Computed lattice parameter c, shear modulus, minimum optical phonon frequency and Poisson's ratio of selected crystals of the WC type

The lattice parameter c, shear modulus, minimum optical phonon frequency and Poisson's ratio of 7 crystals of the WC type were calculated with SevenNet-l3i5, using SevenNet 0.13.0, and are collected in the table.

| crystal | c (Å) | shear modulus (GPa) | min. optical phonon at Γ (cm⁻¹) | Poisson's ratio |
|---|---|---|---|---|
| NbP | 3.38 | 125.36 | 321.0 | 0.22 |
| CoCu | 4.21 | 67.52 | 125.4 | 0.35 |
| ZrHf | 5.12 | 23.35 | 64.4 | 0.39 |
| AgMo | 4.96 | 35.26 | 75.7 | 0.40 |
| MoN | 2.85 | 105.53 | 311.5 | 0.36 |
| CoRh | 4.13 | 73.89 | 138.3 | 0.32 |
| CuRh | 4.25 | 61.00 | 105.3 | 0.36 |

Across the table, shear modulus and Poisson's ratio tend to run in opposite directions: crystals with a higher shear modulus mostly have a lower Poisson's ratio. MoN and CoCu depart from this tendency. MoN has the higher shear modulus (105.53 GPa against 67.52 GPa), yet its Poisson's ratio (0.36) is higher than that of CoCu (0.35). With 0.40, AgMo shows the highest Poisson's ratio of the crystals listed, whereas NbP shows the lowest Poisson's ratio, 0.22.